The densities of states near the Fermi level given here for 20 crystals that contain platinum are calculated values (PBE, VASP). All crystal structures were relaxed beforehand with LDA. The column of mean atomic masses follows from the formulas and requires no calculation of the crystals.

```
crystal            DOS within 0.2 eV of the Fermi level (states/eV per atom)  mean atomic mass (u)
NiPtSi2 (Pmc2_1)                                                       0.237                  77.5
CoNiPt2Si2 (R-3m)                                                      0.683                  94.0
Pt2SiGe (Pmn2_1)                                                       0.228                 122.7
Pt3IrMo4 (Pmm2)                                                        0.585                 145.2
Fe3NiPdPt (P3m1)                                                       0.567                  88.0
MnFe3NiPt (P3m1)                                                       1.087                  79.4
GaInPt4 (P-6m2)                                                        0.283                 160.8
Fe3NiPtRu (P3m1)                                                       1.155                  87.1
Pd2Pt4Ge3 (Amm2)                                                       0.204                 134.6
NiPdPt2Si2 (R-3m)                                                      0.485                 101.9
Au2PtIr (P-6m2)                                                        1.242                 195.3
Fe3CoNiPt (P3m1)                                                       0.867                  80.0
Mn2FePt3 (Cmmm)                                                        1.104                 125.2
NiPt2RuSi2 (R-3m)                                                      0.892                 101.0
Pd2Pt2Si3Ge (Pm)                                                       0.251                  95.0
FeCoPt2B4 (Pm)                                                         0.231                  68.5
Pt3Se4S2 (Cm)                                                          0.172                 107.2
NiPtGe2 (Pmc2_1)                                                       0.281                  99.8
NiPt2IrSi2 (R-3m)                                                      0.600                 116.2
Pt5Mo (Cm)                                                             0.976                 178.6
```

With 1.242 states/eV per atom, the density of states near the Fermi level of Au2PtIr is the highest in the set. With 0.172 states/eV per atom, that of Pt3Se4S2 is the lowest. In this set of crystals, the mean atomic mass does not follow the density of states near the Fermi level in any clear way. The mean density of states near the Fermi level is 0.241 states/eV per atom over the 4 entries that contain germanium and 0.698 states/eV per atom over all other entries. With density of states near the Fermi level values of 0.283 states/eV per atom and 0.281 states/eV per atom, GaInPt4 and NiPtGe2 are nearly identical in this respect, yet their mean atomic mass values, 160.8 u and 99.8 u, differ clearly.